### Results for crystals of four elements: minimum direct gaps

For 8 crystals of four elements, the minimum direct gaps were calculated with sX-LDA using VASP. The results are tabulated below. Structures used here came from an earlier relaxation with r2SCAN. The mean atomic mass in the table was not calculated in these runs. It follows from the formula.

```
crystal,mean atomic mass (u),minimum direct gap (eV)
LaCdPO (R-3m),74.6,1.9
In4Cu4Se7S (Imm2),81.1,0.8
Hf2InCuO6 (R3),63.1,3.7
Cd2Pb2Te3Se (P3m1),137.6,1.8
Ba2Sr2P2O (I4/mmm),75.4,0.9
NaLi2LaP2 (P-3m1),39.6,1.3
Cd3TeSeS (Imm2),96.0,1.0
Al3InPN3 (Pm),33.6,0.2
```

The largest minimum direct gap in the table was found for Hf2InCuO6, at 3.7 eV. The smallest minimum direct gap was that of Al3InPN3, at 0.2 eV. No clear relation between the mean atomic mass and the minimum direct gap was seen in this table. The 3 crystals that contain oxygen had a mean minimum direct gap of 2.2 eV. The others had a mean of 1.0 eV.